# Calculated net spin moments per atom for crystals that contain strontium

The following table gives the net spin moments per atom for 7 crystals that contain strontium. The values are results of HSE06 calculations run in VASP 6.6.1. All calculations used structures that had previously been relaxed with PBE. The mean atomic mass in the table is not a calculated result but follows directly from the chemical formula.

| crystal | structure | net moment per atom (μB) | mean atomic mass (u) |
|---|---|---|---|
| SrCu2B2O6 | I4/mcm | 0.18 | 30.21 |
| Sr2RuSnO6 | P4/mmm | 0.20 | 49.10 |
| Sr2MnSnO6 | P-3m1 | 0.30 | 44.49 |
| SrMnS3 | P6_3mc | 0.60 | 47.75 |
| SrMnO3 | P6_3/mmc | 0.60 | 38.11 |
| Sr2FeO3F | P4/nmm | 0.71 | 42.58 |
| SrFeO3 | cubic perovskite | 0.80 | 38.29 |

For the crystals considered here, the net spin moment per atom and the mean atomic mass vary largely independently of each other. The largest net spin moment per atom in the table belongs to SrFeO3 (0.80 μB), whereas the smallest net spin moment per atom is found for SrCu2B2O6 (0.18 μB).